## Results for crystals with the half-Heusler structure: density, lattice parameter a and band gap

The table lists the density, lattice parameter a and band gap of 19 crystals with the half-Heusler structure, calculated with MS2 in GPAW. The mean atomic mass is not a calculated result but follows from the formula.

```json
[
  {"crystal": "TaInPt", "density (g/cm³)": 13.78, "a (Å)": 6.1842, "mean atomic mass (u)": 164, "band gap (eV)": 1.067},
  {"crystal": "TaPtSi", "density (g/cm³)": 12.77, "a (Å)": 5.9465, "mean atomic mass (u)": 135, "band gap (eV)": 0.000},
  {"crystal": "HfPtSi", "density (g/cm³)": 12.08, "a (Å)": 6.0441, "mean atomic mass (u)": 134, "band gap (eV)": 1.327},
  {"crystal": "LuNiSb", "density (g/cm³)": 10.09, "a (Å)": 6.1610, "mean atomic mass (u)": 118, "band gap (eV)": 0.248},
  {"crystal": "ZrGaAu", "density (g/cm³)": 9.80, "a (Å)": 6.2359, "mean atomic mass (u)": 119, "band gap (eV)": 0.662},
  {"crystal": "TiGaAu", "density (g/cm³)": 9.52, "a (Å)": 6.0310, "mean atomic mass (u)": 105, "band gap (eV)": 0.639},
  {"crystal": "NbRhSn", "density (g/cm³)": 9.03, "a (Å)": 6.1390, "mean atomic mass (u)": 105, "band gap (eV)": 0.869},
  {"crystal": "LiTlC", "density (g/cm³)": 8.77, "a (Å)": 5.5295, "mean atomic mass (u)": 74, "band gap (eV)": 0.000},
  {"crystal": "ScAuGe", "density (g/cm³)": 8.70, "a (Å)": 6.2153, "mean atomic mass (u)": 105, "band gap (eV)": 0.276},
  {"crystal": "MgAuSn", "density (g/cm³)": 8.57, "a (Å)": 6.4108, "mean atomic mass (u)": 113, "band gap (eV)": 0.000},
  {"crystal": "ZrNiSn", "density (g/cm³)": 7.95, "a (Å)": 6.0770, "mean atomic mass (u)": 90, "band gap (eV)": 0.510},
  {"crystal": "ScAuSi", "density (g/cm³)": 7.70, "a (Å)": 6.1522, "mean atomic mass (u)": 90, "band gap (eV)": 0.388},
  {"crystal": "TiTaSi", "density (g/cm³)": 7.46, "a (Å)": 6.1170, "mean atomic mass (u)": 86, "band gap (eV)": 0.000},
  {"crystal": "ScRhSe", "density (g/cm³)": 6.81, "a (Å)": 6.0484, "mean atomic mass (u)": 76, "band gap (eV)": 0.000},
  {"crystal": "ScNiSb", "density (g/cm³)": 6.78, "a (Å)": 6.0435, "mean atomic mass (u)": 75, "band gap (eV)": 0.261},
  {"crystal": "ScRhS", "density (g/cm³)": 5.77, "a (Å)": 5.9166, "mean atomic mass (u)": 60, "band gap (eV)": 0.000},
  {"crystal": "LiAgO", "density (g/cm³)": 5.69, "a (Å)": 5.3447, "mean atomic mass (u)": 44, "band gap (eV)": 0.000},
  {"crystal": "LiGaC", "density (g/cm³)": 4.75, "a (Å)": 4.9852, "mean atomic mass (u)": 30, "band gap (eV)": 1.039},
  {"crystal": "LiGaSi", "density (g/cm³)": 3.42, "a (Å)": 5.8815, "mean atomic mass (u)": 35, "band gap (eV)": 0.376}
]
```

The largest lattice parameter a in the table belongs to MgAuSn (6.4108 Å), the smallest to LiGaC (4.9852 Å). In this table, lattice parameter a and mean atomic mass tend to rise together. ScAuSi has a larger lattice parameter a than TaPtSi (6.1522 Å against 5.9465 Å), yet its mean atomic mass is lower: 90 u against 135 u. Likewise, ScAuGe has a larger lattice parameter a than HfPtSi, with 6.2153 Å against 6.0441 Å, and yet the mean atomic mass of ScAuGe, at 105 u, is lower than the value of 134 u for HfPtSi.